The formation energy and volume per atom of 15 crystals that contain yttrium were computed at the PBEsol level with VASP 6.6.1. The table below collects the results. The mean atomic mass required no calculation. It was determined from the formula of each crystal.

```json
[
  {"crystal": "Na3YF6 (P2_1/c)", "formation energy (eV/atom)": -3.28, "mean atomic mass (u)": 27.19, "volume per atom (Å³)": 14.22},
  {"crystal": "YAl3N4 (Pm-3m)", "formation energy (eV/atom)": -1.08, "mean atomic mass (u)": 28.23, "volume per atom (Å³)": 10.30},
  {"crystal": "Y2Al3N5 (Immm)", "formation energy (eV/atom)": -1.27, "mean atomic mass (u)": 32.88, "volume per atom (Å³)": 11.02},
  {"crystal": "Y2TiAlO6 (Fm-3m)", "formation energy (eV/atom)": -3.19, "mean atomic mass (u)": 34.87, "volume per atom (Å³)": 10.64},
  {"crystal": "YGaBN3 (Cm)", "formation energy (eV/atom)": -0.79, "mean atomic mass (u)": 35.24, "volume per atom (Å³)": 10.91},
  {"crystal": "Y2Sc5N7 (Immm)", "formation energy (eV/atom)": -1.98, "mean atomic mass (u)": 35.76, "volume per atom (Å³)": 12.11},
  {"crystal": "Y2Al3GaIn2O12 (R3)", "formation energy (eV/atom)": -2.64, "mean atomic mass (u)": 37.51, "volume per atom (Å³)": 11.04},
  {"crystal": "Y3AlIn2N6 (P31m)", "formation energy (eV/atom)": -1.01, "mean atomic mass (u)": 50.62, "volume per atom (Å³)": 15.58},
  {"crystal": "YGeSbS4 (I-4m2)", "formation energy (eV/atom)": -0.86, "mean atomic mass (u)": 58.79, "volume per atom (Å³)": 22.52},
  {"crystal": "YIn3N4 (Cmmm)", "formation energy (eV/atom)": -0.37, "mean atomic mass (u)": 61.17, "volume per atom (Å³)": 13.00},
  {"crystal": "Rb3Y2P3 (R-3m)", "formation energy (eV/atom)": -0.42, "mean atomic mass (u)": 65.89, "volume per atom (Å³)": 41.61},
  {"crystal": "YZr3HfAlN2 (P3m1)", "formation energy (eV/atom)": -1.06, "mean atomic mass (u)": 74.51, "volume per atom (Å³)": 17.41},
  {"crystal": "Y3Sc2InAs6 (P3m1)", "formation energy (eV/atom)": -1.21, "mean atomic mass (u)": 76.75, "volume per atom (Å³)": 22.31},
  {"crystal": "LaYAu2O4 (P-3m1)", "formation energy (eV/atom)": -2.24, "mean atomic mass (u)": 85.72, "volume per atom (Å³)": 17.58},
  {"crystal": "YMgIr (Imma)", "formation energy (eV/atom)": -0.46, "mean atomic mass (u)": 101.81, "volume per atom (Å³)": 19.54}
]
```

Crystals with a higher mean atomic mass mostly had a larger volume per atom as well. One exception was YGaBN3: its mean atomic mass was higher than that of Na3YF6 (35.24 u against 27.19 u), yet its volume per atom was smaller (10.91 Å³ against 14.22 Å³). The mean volume per atom was 12.90 Å³ for the 7 crystals that contain nitrogen, and 19.93 Å³ for the rest.